Crystals that contain lead: density, volume per atom and formation energy

Calculations with r2SCAN in VASP gave the density, volume per atom and formation energy shown here for 6 crystals that contain lead. The mean atomic mass follows directly from the formula of each crystal and is not a result of the calculations.

```
crystal        structure  density (g/cm³)  volume per atom (Å³)  formation energy (eV/atom)  mean atomic mass (u)
K2PbPCl             Cmmm            3.500                  33.4                     -0.7854                    70
LaPb3         Cu3Au type           10.425                  30.3                     -0.5612                   190
GePb3Se4          P4/mmm            7.564                  27.7                     -0.5174                   126
Pd4Ge2SnPb            Pm           10.191                  18.3                     -0.4018                   112
NbRhPb      half-Heusler           10.947                  20.4                     -0.2649                   134
Mn3Pb               P4mm            8.623                  17.9                      0.1273                    93
```

The table shows a tendency for the density to be higher in crystals whose mean atomic mass is higher. Against the trend, LaPb3, although its mean atomic mass (190 u) is higher than that of NbRhPb (134 u), has a density of 10.425 g/cm³, which is lower than the 10.947 g/cm³ of NbRhPb. LaPb3 is less dense than NbRhPb although its atoms are heavier. The reason is the volume per atom: 30.3 Å³ for LaPb3 against 20.4 Å³ for NbRhPb. The density is highest for NbRhPb (10.947 g/cm³) and lowest for K2PbPCl (3.500 g/cm³).